The densities of 16 crystals that contain gallium are given below. These values come from calculations with revPBE+D3(BJ) in GPAW. The mean atomic masses require no calculation. They are taken from the formulas.

```json
[
  {"crystal": "AlGaH6", "structure": "Imma", "density (g/cm³)": 1.795, "mean atomic mass (u)": 13},
  {"crystal": "AlGaBiSb", "structure": "P3m1", "density (g/cm³)": 5.929, "mean atomic mass (u)": 107},
  {"crystal": "Ga4SeS3", "structure": "P3m1", "density (g/cm³)": 4.301, "mean atomic mass (u)": 57},
  {"crystal": "Ga2TeSe", "structure": "R3m", "density (g/cm³)": 5.441, "mean atomic mass (u)": 87},
  {"crystal": "GaIn3AsN3", "structure": "Amm2", "density (g/cm³)": 6.373, "mean atomic mass (u)": 66},
  {"crystal": "Ga2TeSe", "structure": "P-6m2", "density (g/cm³)": 5.408, "mean atomic mass (u)": 87},
  {"crystal": "Al2GaSb3", "structure": "P3m1", "density (g/cm³)": 4.752, "mean atomic mass (u)": 81},
  {"crystal": "GaH3", "structure": "Fd-3m", "density (g/cm³)": 2.405, "mean atomic mass (u)": 18},
  {"crystal": "AlGaBi2", "structure": "P3m1", "density (g/cm³)": 6.776, "mean atomic mass (u)": 129},
  {"crystal": "GaInSe2", "structure": "R3m", "density (g/cm³)": 5.466, "mean atomic mass (u)": 86},
  {"crystal": "Ga2AsP", "structure": "Pmn2_1", "density (g/cm³)": 4.724, "mean atomic mass (u)": 61},
  {"crystal": "GaAs", "structure": "rock salt", "density (g/cm³)": 6.495, "mean atomic mass (u)": 72},
  {"crystal": "Ga4P3N", "structure": "P-4m2", "density (g/cm³)": 4.461, "mean atomic mass (u)": 48},
  {"crystal": "Ga2SeS", "structure": "P-6m2", "density (g/cm³)": 4.625, "mean atomic mass (u)": 63},
  {"crystal": "GaAlSb2", "structure": "P3m1", "density (g/cm³)": 4.965, "mean atomic mass (u)": 85},
  {"crystal": "GaSb", "structure": "zinc blende", "density (g/cm³)": 5.608, "mean atomic mass (u)": 96}
]
```

Of all the crystals, AlGaBi2 has the highest density, with 6.776 g/cm³. At the other end stands AlGaH6, with 1.795 g/cm³. Compare any two crystals in the table. In most cases, the one with the higher mean atomic mass also has the higher density. An example against the trend is Ga2TeSe (P-6m2) compared with GaIn3AsN3. With 87 u against 66 u, Ga2TeSe (P-6m2) has the higher mean atomic mass. Its density, however, is lower: 5.408 g/cm³ against 6.373 g/cm³. The atoms of Ga2TeSe (P-6m2) are heavier than those of GaIn3AsN3. Even so, Ga2TeSe (P-6m2) is less dense. Its atoms take up more room, 26.56 Å³ per atom against 17.30 Å³. Density is mean atomic mass divided by volume per atom, and here the volume wins.